Point defects in crystals that contain fluorine: maximum gap near the Fermi level and maximum atomic spin moment

All values in the table are calculated results: the maximum gap near the Fermi level and maximum atomic spin moment of 8 point defects in crystals that contain fluorine, obtained with PBE0 in VASP. Before these calculations, the crystal structures had been relaxed with r2SCAN.

| crystal | crystal structure | defect | max. gap near the Fermi level (eV) | max. spin moment of an atom (μB) |
|---|---|---|---|---|
| BaZnAsF | P4/nmm | Zn vacancy, cell of 31 atoms | 1.18 | 0.0 |
| BaAlBO3F2 | P-62c | 25% La | 7.79 | 0.6 |
| Cs2PtCl3F3 | Fmm2 | Cl vacancy (site 2 of 2), cell of 35 atoms | 3.81 | 0.6 |
| KMgF3 | cubic perovskite | 25% Cu | 5.32 | 0.8 |
| CrF3 | R-3c | Zn-doped, cell of 32 atoms | 3.72 | 2.9 |
| MnNiF6 | R-3 | Ti-doped, cell of 32 atoms | 4.25 | 2.9 |
| NaZr2CoF11 | C2/m | 9.09% O | 2.85 | 3.3 |
| MnF2 | P4_2/mnm | F vacancy, cell of 23 atoms | 2.19 | 4.7 |

The maximum gap near the Fermi level and the maximum atomic spin moment do not seem to be connected in any clear way here. BaAlBO3F2 with 25% La comes out with the largest maximum gap near the Fermi level in the table, 7.79 eV, while the Zn vacancy in BaZnAsF has the smallest, 1.18 eV.